This table collects calculated heat capacity at 300 K, longitudinal speed of sound and Poisson's ratio for 16 crystals that contain germanium. The method throughout is PET-OMAD-S, and the program is UPET.

| crystal | isobaric heat capacity at 300 K (J/(K·mol of atoms)) | longitudinal speed of sound (km/s) | Poisson's ratio |
|---|---|---|---|
| Si3GeO8 (Cmmm) | 15.09 | 10.382 | 0.219 |
| Si4GeC3 (P-43m) | 16.90 | 9.072 | 0.229 |
| Si2GeSnO8 (Cmmm) | 16.60 | 8.820 | 0.256 |
| Mg2SiGeO6 (R3) | 17.20 | 8.651 | 0.255 |
| ZrGeO4 (I4_1/a) | 18.25 | 7.452 | 0.319 |
| MgGeN2 (R3m) | 17.69 | 7.194 | 0.295 |
| Si5Ge (I-4m2) | 20.64 | 7.184 | 0.257 |
| GeSnO4 (I4_1md) | 18.42 | 7.017 | 0.298 |
| ZrHfGe2O8 (I-4) | 18.26 | 6.884 | 0.319 |
| CdGeN2 (R-3m) | 20.63 | 5.882 | 0.325 |
| Ni4Si3Ge (R3) | 23.46 | 5.536 | 0.402 |
| Mg2Ge (antifluorite) | 23.94 | 5.526 | 0.207 |
| TaSiGe (P4/nmm) | 22.77 | 5.341 | 0.260 |
| SrGe2 (CdI2 type) | 24.26 | 3.962 | 0.266 |
| Sr2Ge (Pnma) | 24.83 | 3.628 | 0.199 |
| Ge2SnPb (P-4m2) | 24.03 | 3.200 | 0.325 |

The highest heat capacity at 300 K in the table belongs to Sr2Ge (24.83 J/(K·mol of atoms)). The lowest heat capacity at 300 K belongs to Si3GeO8 (15.09 J/(K·mol of atoms)). Broadly, the heat capacity at 300 K moves against the longitudinal speed of sound: a higher longitudinal speed of sound mostly goes with a lower heat capacity at 300 K. Compare Si5Ge with ZrHfGe2O8: the longitudinal speed of sound of Si5Ge is higher (7.184 km/s against 6.884 km/s), while its heat capacity at 300 K is higher (20.64 J/(K·mol of atoms) against 18.26 J/(K·mol of atoms)). This runs against the tendency. The 6 crystals that contain oxygen have a mean heat capacity at 300 K of 17.30 J/(K·mol of atoms). For the others the mean is 21.91 J/(K·mol of atoms).